For 7 crystals of four elements, the density of states near the Fermi level, volume per atom and density below were calculated with PBEsol using VASP 6.6.1. Unlike the other columns, the mean atomic mass comes from the formula alone.

<table>
<tr><th>crystal</th><th>structure</th><th>mean atomic mass (u)</th><th>DOS within 0.2 eV of the Fermi level (states/eV per atom)</th><th>volume per atom (Å³)</th><th>density (g/cm³)</th></tr>
<tr><td>SrZrPd2P2</td><td>R3m</td><td>75.6</td><td>0.16</td><td>20.370</td><td>6.16</td></tr>
<tr><td>Li4GaIn2Sb</td><td>R-3m</td><td>56.1</td><td>0.31</td><td>18.345</td><td>5.08</td></tr>
<tr><td>ScWSiGe</td><td>Pmc2_1</td><td>82.4</td><td>0.64</td><td>15.848</td><td>8.63</td></tr>
<tr><td>HfTaCo4Ge4</td><td>Cmmm</td><td>88.6</td><td>0.58</td><td>13.719</td><td>10.72</td></tr>
<tr><td>Co3W3SiGe2</td><td>P-62m</td><td>100.2</td><td>1.12</td><td>12.884</td><td>12.91</td></tr>
<tr><td>ZrTaNb2N4</td><td>Pmm2</td><td>64.3</td><td>0.34</td><td>10.734</td><td>9.94</td></tr>
<tr><td>Zr2VWN4</td><td>Cm</td><td>59.2</td><td>0.40</td><td>10.687</td><td>9.19</td></tr>
</table>

Density and mean atomic mass tend to rise together: a higher density mostly means a higher mean atomic mass. ZrTaNb2N4 is an exception: its density is higher than that of ScWSiGe (9.94 g/cm³ against 8.63 g/cm³), yet its mean atomic mass is lower (64.3 u against 82.4 u).

Density is mean atomic mass over volume per atom. For ScWSiGe the volume per atom is 15.848 Å³, for ZrTaNb2N4 only 10.734 Å³, so ScWSiGe is less dense despite its heavier atoms. Zr2VWN4 is also an exception: its density is higher than that of SrZrPd2P2 (9.19 g/cm³ against 6.16 g/cm³), yet its mean atomic mass, 59.2 u, is lower than the 75.6 u of SrZrPd2P2. Although its atoms are heavier, SrZrPd2P2 is the less dense of the two because they take up more room: 20.370 Å³ per atom against 10.687 Å³ for Zr2VWN4. The density ranges from 5.08 g/cm³ for Li4GaIn2Sb to 12.91 g/cm³ for Co3W3SiGe2.